The following table gives calculated values for 6 crystals of space group Amm2 that contain tellurium: the lattice parameter b and maximum zone-centre phonon frequency without LO shift, obtained with PBEsol in VASP.

```
crystal       b (Å)  max. phonon at Γ, no LO shift (cm⁻¹)
Mg3ZnTeSe2S   8.410                                 319.8
ZnHg3TeSe2S   8.590                                 229.7
AlAgTe2       8.769                                 338.1
ZnHg3Te4      9.074                                 159.4
Cd3PbTe4      9.661                                 142.6
HgPb3Te3Se   12.120                                 141.7
```

The maximum zone-centre phonon frequency without LO shift ranges from 141.7 cm⁻¹ for HgPb3Te3Se to 338.1 cm⁻¹ for AlAgTe2. Crystals with a higher maximum zone-centre phonon frequency without LO shift tend to have a smaller lattice parameter b, though not without exception. Compare AlAgTe2 with Mg3ZnTeSe2S: the maximum zone-centre phonon frequency without LO shift is higher for AlAgTe2 (338.1 cm⁻¹) than for Mg3ZnTeSe2S (319.8 cm⁻¹), while the lattice parameter b of AlAgTe2 (8.769 Å) is larger than that of Mg3ZnTeSe2S (8.410 Å). This is an exception to the tendency. Compare Cd3PbTe4 and HgPb3Te3Se. With a maximum zone-centre phonon frequency without LO shift of 142.6 cm⁻¹ and 141.7 cm⁻¹, they are almost alike in this respect, yet the lattice parameter b is 9.661 Å for Cd3PbTe4 and 12.120 Å for HgPb3Te3Se. The 3 crystals that contain mercury have a mean maximum zone-centre phonon frequency without LO shift of 176.9 cm⁻¹. For the others, the mean is 266.8 cm⁻¹.